Each row is one of 14 crystals of space group P-1. The density, minimum direct gap and mean nearest-neighbour distance come from calculations with PBEsol. The program was VASP.

| crystal | density (g/cm³) | minimum direct gap (eV) | mean nearest-neighbour distance (Å) |
|---|---|---|---|
| KLi3GeO4 | 3.24 | 3.59 | 1.925 |
| RuP4 | 4.88 | 1.31 | 2.210 |
| In2PO5 | 5.64 | 2.49 | 1.772 |
| HfSi2GeO8 | 6.49 | 2.72 | 1.814 |
| RbIn2AgBr8 | 4.77 | 0.75 | 2.705 |
| Sr2CrN3 | 4.89 | 0.71 | 2.031 |
| K2Si4O9 | 2.31 | 4.62 | 1.750 |
| Na4TeO5 | 4.03 | 2.24 | 2.094 |
| Na5H7Se4O18 | 2.98 | 3.32 | 1.513 |
| TiSi2GeO8 | 4.76 | 1.70 | 1.796 |
| LiBeBO3 | 2.44 | 6.24 | 1.493 |
| AlAgPt2F12 | 5.89 | 1.43 | 1.897 |
| BaGe2O5 | 6.09 | 2.36 | 1.903 |
| ZrSi2GeO8 | 5.15 | 2.53 | 1.815 |

Of all the crystals here, LiBeBO3 has the largest minimum direct gap: 6.24 eV. At the other end sits Sr2CrN3, with 0.71 eV. Crystals with a larger mean nearest-neighbour distance tend to have a smaller minimum direct gap. The rule is not strict. KLi3GeO4 and TiSi2GeO8 break the pattern. With 1.925 Å against 1.796 Å, KLi3GeO4 has the larger mean nearest-neighbour distance. Its minimum direct gap of 3.59 eV is larger than the 1.70 eV of TiSi2GeO8. For the 10 crystals that contain oxygen, the minimum direct gap averages 3.18 eV. For all the others it averages 1.05 eV.